For 8 crystals that contain zirconium, the volume per atom and formation energy were calculated in CP2K 2026.2 with optB88-vdW. The results are tabulated here. The column of mean atomic mass comes from the chemical formula alone.

| crystal | mean atomic mass (u) | volume per atom (Å³) | formation energy (eV/atom) |
|---|---|---|---|
| ZrTa3Al2C2 (P3m1) | 89.01 | 15.0 | -0.647 |
| BaZrS3 (P3m1) | 64.95 | 25.9 | -1.871 |
| ZrSn3S8 (C2/m) | 58.65 | 23.5 | -0.791 |
| ZrTiSi2 (Pmmn) | 48.82 | 16.9 | -0.491 |
| ZrHfBr3Cl5 (P1) | 68.67 | 29.1 | -2.003 |
| ZrNbSiC (R3m) | 56.06 | 15.4 | -0.578 |
| Zr2WSnS8 (P3m1) | 61.79 | 21.6 | -1.184 |
| ZrAl3 (I4/mmm) | 43.04 | 17.5 | -0.506 |

A larger volume per atom mostly goes with a lower formation energy in this table. One case against the trend: for ZrTiSi2 the volume per atom is 16.9 Å³ and the formation energy is -0.491 eV/atom, for ZrTa3Al2C2 the volume per atom is 15.0 Å³ and the formation energy is -0.647 eV/atom. The larger volume per atom here comes with the higher formation energy. Averaged over the 3 crystals that contain sulfur, the volume per atom is 23.7 Å³. Averaged over the others, it is 18.8 Å³. ZrTa3Al2C2 sits at the bottom in volume per atom with 15.0 Å³. ZrHfBr3Cl5 sits at the top with 29.1 Å³. Calculations of this kind say nothing about synthesis. Some of the crystals listed exist only on paper.